We used SevenNet with SevenNet-0 to calculate the elastic constant C12, elastic constant C44, density and maximum zone-centre phonon frequency without LO shift of 13 crystals of space group P6_3/mmc. The table shows what came out.

| crystal | C12 (GPa) | C44 (GPa) | density (g/cm³) | max. phonon at Γ, no LO shift (cm⁻¹) |
|---|---|---|---|---|
| Sr2Ge | 39.27 | 14 | 4.19 | 123 |
| Zn3Pt2 | 95.11 | 39 | 11.09 | 173 |
| MnNi2Sb | 147.60 | 4 | 8.28 | 189 |
| CeNiAs | 121.74 | 34 | 7.83 | 249 |
| AlAuS2 | 22.59 | 10 | 5.95 | 377 |
| AlInS3 | 72.81 | 33 | 3.72 | 388 |
| Zr2CO | 126.25 | 48 | 6.81 | 530 |
| ZrW3C2 | 164.80 | 55 | 13.24 | 534 |
| Zr2TaC | 127.77 | 9 | 9.13 | 554 |
| TaW3C2 | 204.20 | 33 | 16.31 | 596 |
| Sc2Zn2O5 | 142.98 | 41 | 4.38 | 649 |
| LaCuO2 | 67.41 | 11 | 5.32 | 737 |
| TaB2 | 180.51 | 95 | 11.36 | 826 |

Of all the crystals in the table, TaW3C2 has the highest elastic constant C12 (204.20 GPa) and AlAuS2 the lowest (22.59 GPa). When we compare the elastic constant C12 with the density, we see that a higher elastic constant C12 usually comes with a higher density. One case that goes against this is Sc2Zn2O5 compared with Zn3Pt2. With an elastic constant C12 of 142.98 GPa against 95.11 GPa, Sc2Zn2O5 has the higher elastic constant C12, but its density of 4.38 g/cm³ is lower than the 11.09 g/cm³ of Zn3Pt2. The 3 crystals that contain tantalum have a mean elastic constant C12 of 170.83 GPa, compared with 100.06 GPa for the others.